Below, the mean nearest-neighbour distance and band gap are listed for 7 sheets that contain bismuth. These values were obtained from calculations with rVV10 in the unnamed plane-wave code.

```
crystal,form,mean nearest-neighbour distance (Å),band gap (eV)
Al2Bi2As3I3,single layer,2.64,0.848
Bi5Sb3Se6S6,single layer,2.71,0.842
BiSb7Se6S6,single layer,2.64,0.727
SnBiSbS4,single layer,2.81,0.723
Bi3Sb5Se6S6,single layer,2.68,0.704
InGeBiTe4,single layer,3.02,0.410
GeBiSbTe4,2 layers,3.04,0.000
```

The band gap ranges from 0.000 eV for GeBiSbTe4 to 0.848 eV for Al2Bi2As3I3. A tendency can be seen for the mean nearest-neighbour distance to be smaller where the band gap is larger. An exception is seen with Bi5Sb3Se6S6 and BiSb7Se6S6: Bi5Sb3Se6S6 has the larger band gap (0.842 eV against 0.727 eV), yet its mean nearest-neighbour distance (2.71 Å) is larger than that of BiSb7Se6S6 (2.64 Å).